The density of states near the Fermi level, work function, mean nearest-neighbour distance and surface energy of films that contain silver

Using GPAW 26.7.0 and the PBE method, we computed the density of states near the Fermi level, work function, mean nearest-neighbour distance and surface energy for 9 films that contain silver, and the table gathers them in one place.

```
crystal,crystal structure,film,DOS within 0.2 eV of the Fermi level (states/eV per atom),work function (eV),mean nearest-neighbour distance (Å),surface energy (J/m²)
CaYAgGe(100),C2/m,16.6 Å,0.630,2.892,2.886,0.6
Y3Ag2(100),P4/mbm,8.3 Å,1.344,3.390,2.979,1.0
Hf4InAg(100),C2/m,5.8 Å,2.479,3.839,2.983,2.7
Al3Ag(010),C2/m,8.9 Å,0.350,3.987,2.745,0.8
LiAg2(0001),P-3m1,13.6 Å,0.299,3.999,2.756,0.6
Cs2AgF4(001),I4/mmm,14.8 Å,0.457,4.184,2.473,0.1
Ti3Ag(111),Cu3Au type,7.1 Å,1.671,4.187,2.861,1.7
CoAgAs4(11-20),R-3m,8.4 Å,0.626,4.616,2.436,0.4
Co2Cu4Ag(100),C2/m,5.3 Å,0.735,4.646,2.475,1.7
```

The density of states near the Fermi level and the surface energy are broadly linked, in that crystals with a higher density of states near the Fermi level mostly show a higher surface energy. Compare Cs2AgF4(001) and LiAg2(0001): the density of states near the Fermi level is higher for Cs2AgF4(001) (0.457 states/eV per atom, against 0.299 states/eV per atom), while the surface energy is lower (0.1 J/m², against 0.6 J/m²).